Crystals that contain zinc and their mean nearest-neighbour distance and band gap

For 9 crystals that contain zinc, the table gives the mean nearest-neighbour distance and band gap. These values come from calculations with PBEsol, carried out in the unnamed code.

\begin{tabular}{lrrr}
\hline
crystal & structure & mean nearest-neighbour distance (Å) & band gap (eV) \\
\hline
ZnSiBi2 & I-42d & 2.694 & 0.00 \\
HfZnPd6 & P4/mmm & 2.728 & 0.00 \\
ZnAl4 & Ccce & 2.528 & 0.00 \\
Li2ZnO4 & I4\_1/amd & 1.885 & 0.00 \\
Zn3Mo & P6\_3/mmc & 2.672 & 0.00 \\
Zn3SnO4 & Cm & 1.987 & 0.75 \\
ZnCd2Te3 & Cc & 2.689 & 0.80 \\
MgZn2O3 & Imm2 & 1.968 & 1.41 \\
Mg7ZnTe2Se6 & Amm2 & 2.570 & 1.64 \\
\hline
\end{tabular}

Of all the crystals listed, HfZnPd6 has the largest mean nearest-neighbour distance (2.728 Å) and Li2ZnO4 the smallest (1.885 Å). Between the band gap and the mean nearest-neighbour distance there is no clear relation in this table.